## Tabulated change in volume per atom and distance to the site's neighbours of point defects in crystals that contain gallium

For 12 point defects in crystals that contain gallium, the change in volume per atom and distance to the site's neighbours were calculated with PBEsol in VASP. The values are collected in the following table.

```
crystal	crystal structure	defect	change in volume (%)	mean distance to neighbours (Å)
ScAl2GaAs4	I4/mmm	O-doped, cell of 32 atoms	-1.254	2.416
Ga4SbAs2P	R3m	25% Si	-0.974	2.419
Ga2SbAs	P-4m2	Si-doped, cell of 32 atoms	-0.632	2.412
Al2GaIn3As6	P3m1	Mg-doped, cell of 36 atoms	-0.618	2.559
ZrGa2	Cmmm	12.5% Hf	-0.299	2.915
Al3Ga3AsP5	P3m1	5% Si	0.365	2.399
Ga3In3As4P2	Pm	Si-doped, cell of 24 atoms	0.445	2.497
GaAlN2	C222	Zn-doped, −1.5% biaxial strain in the (110) plane, cell of 32 atoms	0.626	1.990
Al5GaSb2P4	Cm	20% Mg	0.847	2.656
Ga3AlN4	P3m1	16.7% Sn	2.313	2.139
GaRu	P4/mmm	25% In, −1.5% biaxial strain in the (001) plane	4.358	2.618
GaIn3P4	R3m	25% Se	6.532	2.581
```

The change in volume per atom and the distance to the site's neighbours show no clear relation in this table. Of the crystals in the table, 6 contain aluminium. Their mean distance to the site's neighbours is 2.360 Å, against 2.574 Å for the others. Of all entries, ZrGa2 with 12.5% Hf shows the largest distance to the site's neighbours and Zn-doped GaAlN2 the smallest, with values of 2.915 Å and 1.990 Å.